We calculated the band gaps of 12 crystals that contain lithium with PW91 in FLEUR. The table collects the results. The calculations use structures previously relaxed with PBEsol. The column of mean atomic mass comes from the formula, not from the calculations.

| crystal | mean atomic mass (u) | band gap (eV) |
|---|---|---|
| LiAu (CsCl type) | 101.95 | 0.000 |
| LiAg3 (P6_3/mmc) | 82.64 | 0.000 |
| Li2Zn3Te4 (P-43m) | 80.05 | 1.434 |
| LiRu3Si2 (P6/mmm) | 61.05 | 0.000 |
| LiGa (Fd-3m) | 38.33 | 0.000 |
| LiZnP (half-Heusler) | 34.43 | 1.273 |
| NaLiNb2O6 (R3) | 31.17 | 3.178 |
| Li2PdO2 (Immm) | 30.46 | 1.298 |
| Na3Li3P2 (Pmmm) | 18.97 | 0.560 |
| Na2LiF3 (Immm) | 18.32 | 6.832 |
| Na3Li2F5 (I4/mmm) | 17.78 | 6.618 |
| Li2S (antifluorite) | 15.31 | 3.380 |

Crystals that contain sodium (4 in the table) average 4.297 eV in band gap, the others 0.923 eV. Where the band gap is larger, the mean atomic mass is mostly lower. Compared with Na3Li3P2, Li2Zn3Te4 has the larger band gap (1.434 eV against 0.560 eV), yet its mean atomic mass is higher, at 80.05 u against 18.97 u. Likewise, Na2LiF3 has a larger band gap than Li2S (6.832 eV vs. 3.380 eV) but a higher mean atomic mass (18.32 u vs. 15.31 u).